**Calculated maximum gap near the Fermi level and substitution energy: point defects in crystals that contain antimony**

This table covers 10 point defects in crystals that contain antimony. For each crystal it gives maximum gap near the Fermi level and substitution energy, as calculated with r2SCAN+rVV10 in VASP 6.6.1.

```
crystal     crystal structure                      defect  max. gap near the Fermi level (eV)  substitution energy (eV)
Bi4Sb2Te8S               C2/m  Ge-doped, cell of 30 atoms                                0.45                       0.9
GeSb4Te6S               P-3m1  Bi-doped, cell of 36 atoms                                0.26                      -0.3
Bi4Sb2Te9                C2/m  Sc-doped, cell of 30 atoms                                0.86                      -3.2
GeSb4Te7                P-3m1  Mg-doped, cell of 48 atoms                                0.42                      -1.5
Bi3SbTe6                  R3m  Hf-doped, cell of 40 atoms                                0.60                      -1.2
Sb2Te3                   R-3m  Hg-doped, cell of 35 atoms                                0.51                       0.3
GeSb2Te4                  R3m  Tl-doped, cell of 28 atoms                                0.20                      -0.2
Sn2Sb2Te4S              P-3m1  Se-doped, cell of 36 atoms                                0.22                      -0.3
Sb2S3                    Pnma  Ni-doped, cell of 40 atoms                                0.34                       0.9
PbSb2Te4                 R-3m  Cl-doped, cell of 28 atoms                                0.52                      -0.1
```

At 0.86 eV, Sc-doped Bi4Sb2Te9 has the largest maximum gap near the Fermi level in the table. At the other end stands Tl-doped GeSb2Te4, with 0.20 eV. The maximum gap near the Fermi level does not follow the substitution energy in any clear way here. In the table, 3 crystals contain bismuth. Their mean maximum gap near the Fermi level is 0.64 eV, against 0.35 eV for the rest.

Each defect is neutral. Atoms added or removed are taken from or given to the pure elements.